We calculated the formation energy and maximum zone-centre phonon frequency without LO shift of 19 crystals of space group P-4m2 with PET-MAD-S 1.6 in UPET 0.3.1. The table gives the values.

| crystal | formation energy (eV/atom) | max. phonon at Γ, no LO shift (cm⁻¹) |
|---|---|---|
| Mg2SeS | -1.57 | 329.3 |
| ScAlP2 | -0.89 | 391.8 |
| La2InAgSb4 | -0.78 | 143.9 |
| TiVC2 | -0.24 | 703.4 |
| ZnPbSe2 | -0.56 | 171.8 |
| Sr3Zr3Sn2C2 | -0.29 | 618.5 |
| Cs2Pb2I3Cl3 | -1.51 | 219.2 |
| LuSbN2F2 | -1.73 | 604.8 |
| Cu2AsF | -0.47 | 284.5 |
| Ca2Ga3Pb3 | -0.29 | 185.3 |
| La3Sc3In2C2 | -0.54 | 489.6 |
| Ga3InSb4 | -0.22 | 216.5 |
| GeSn2Pb | 0.10 | 210.0 |
| La3Sc3Hg2C2 | -0.42 | 482.1 |
| ScAlAs2 | -0.79 | 344.4 |
| Al4Sb3As | -0.33 | 349.3 |
| Ba2Hf2H3N3 | -1.11 | 1147.8 |
| Cs2AgBiSb2 | -0.36 | 118.5 |
| Ca3Zr3Sn2C2 | -0.50 | 602.1 |

The formation energy ranged from -1.73 eV/atom for LuSbN2F2 to 0.10 eV/atom for GeSn2Pb, so these two crystals had the lowest and the highest formation energy in the set. The values did not reveal any clear link between the maximum zone-centre phonon frequency without LO shift and the formation energy.